The table lists 7 crystals of space group P4mm that contain nitrogen. For each one it gives the density of states near the Fermi level, lattice parameter c and mean nearest-neighbour distance. All values were calculated with HSE06 in the unnamed plane-wave code.

```
crystal    DOS within 0.2 eV of the Fermi level (states/eV per atom)  c (Å)  mean nearest-neighbour distance (Å)
Zr2Nb2CN3                                                        0.3   9.05                               2.1886
Hf2Nb2CN3                                                        0.3   9.03                               2.1812
HfTiCN                                                           0.2   8.90                               2.1797
TiNbCN                                                           0.3   8.66                               2.1359
TiMoCN                                                           0.4   8.59                               2.1092
Nb2V2CN3                                                         0.5   8.47                               2.0439
TiVCN                                                            0.3   8.33                               2.0353
```

The order by lattice parameter c matches the order by mean nearest-neighbour distance without a single exception. At the top for lattice parameter c stands Zr2Nb2CN3, with 9.05 Å. At the bottom stands TiVCN, with 8.33 Å.